## Crystals of space group Immm that contain bromine and their calculated formation energy, mean nearest-neighbour distance and density

Here we collect 7 crystals of space group Immm that contain bromine together with their formation energy, mean nearest-neighbour distance and density. Every value was calculated with PBEsol, using GPAW.

| crystal | formation energy (eV/atom) | mean nearest-neighbour distance (Å) | density (g/cm³) |
|---|---|---|---|
| K5Br2Cl3 | -1.9449 | 3.130 | 2.399 |
| Ag5Br2Cl3 | -0.3990 | 2.733 | 6.276 |
| Rb5Br2Cl3 | -1.9427 | 3.286 | 3.122 |
| GaSnBr5 | -0.7786 | 2.572 | 4.268 |
| Na5Br2Cl3 | -1.7839 | 2.821 | 2.688 |
| Cu5Br2Cl3 | -0.2368 | 2.515 | 5.753 |
| NaLi5CdBr8 | -1.5379 | 2.736 | 3.946 |

Of all the crystals in the table, Ag5Br2Cl3 has the highest density, 6.276 g/cm³, and K5Br2Cl3 the lowest, 2.399 g/cm³. On the whole, the density is higher where the formation energy is higher, although this is a tendency and not a strict rule.

Na5Br2Cl3 and Rb5Br2Cl3 go against the tendency. Although the formation energy of Na5Br2Cl3 is higher (-1.7839 eV/atom versus -1.9427 eV/atom), its density is lower than that of Rb5Br2Cl3 (2.688 g/cm³ versus 3.122 g/cm³). The series Na5Br2Cl3 2.688 g/cm³, K5Br2Cl3 2.399 g/cm³, Rb5Br2Cl3 3.122 g/cm³ differs in one element only, taken from successive rows of one group. The density shows no steady trend along it.